This table holds calculated density, effective electron mass and mean nearest-neighbour distance for 14 crystals that contain tin. The calculations used r2SCAN and were run in VASP 6.6.1. The mean atomic mass is not a calculated result. It follows from the formula.

```
crystal       structure  density (g/cm³)  electron mass (mₑ)  mean atomic mass (u)  mean nearest-neighbour distance (Å)
Y4HfTi2SnO14       C2/m             5.97               1.728                    44                                 2.05
KLaZrSnO6           I-4             5.91               0.862                    48                                 2.18
Cs2SnF6           Fm-3m             4.33               0.708                    55                                 2.26
Si2GeSnO8            C2             3.44               0.592                    31                                 1.66
Ca2ZrSnS6        P2_1/c             3.60               0.516                    48                                 2.60
Tl2SnCl6          Fm-3m             4.91               0.477                    82                                 2.69
Hf2GeSnO8          Pmmn             8.07               0.420                    56                                 1.97
ZnSnO2            I-42d             5.86               0.414                    54                                 2.08
RbSn2As3O12         R-3             4.63               0.412                    41                                 1.80
SiSn3O8            P3m1             2.81               0.398                    43                                 1.78
Ba3SrSn2O8           Cm             6.37               0.388                    62                                 2.22
SiGe4SnN8            Pm             5.12               0.267                    39                                 1.82
ZnSnO3             Amm2             4.62               0.262                    46                                 1.97
BaSr2Sn3O9        P-3m1             6.57               0.215                    54                                 2.20
```

In this table the effective electron mass and the mean nearest-neighbour distance show no clear relation. Y4HfTi2SnO14 has the largest effective electron mass in the table, at 1.728 mₑ. BaSr2Sn3O9 has the smallest, at 0.215 mₑ.